Here we collect 12 crystals that contain sulfur. For each, the Fermi velocity and mean nearest-neighbour distance were calculated with rVV10, using the unnamed plane-wave code.

```
crystal,structure,mean Fermi velocity (×10⁵ m/s),mean nearest-neighbour distance (Å)
TaS2,R3m,2.5,2.50
VS2,CdI2 type,3.1,2.37
NbS2,CdI2 type,4.2,2.51
TaTeS,R3m,2.3,2.61
Hg2SeS,R-3m,4.9,2.85
TiTeS,P3m1,2.5,2.56
TaS2,CdI2 type,4.9,2.50
CrS2,CdI2 type,2.7,2.37
ThS,rock salt,5.8,2.89
NiS2,CdI2 type,3.8,2.29
MnS2,R-3m,1.9,2.35
AlBCS,P3m1,6.6,1.99
```

We find no clear connection between the Fermi velocity and the mean nearest-neighbour distance in these crystals. AlBCS has the highest Fermi velocity of the table, 6.6 ×10⁵ m/s. At the other end is MnS2, with 1.9 ×10⁵ m/s. Consider VS2 3.1 ×10⁵ m/s, NbS2 4.2 ×10⁵ m/s, TaS2 (CdI2 type) 4.9 ×10⁵ m/s. Here a single element is replaced by the one below it in the same group, and each time the Fermi velocity increases.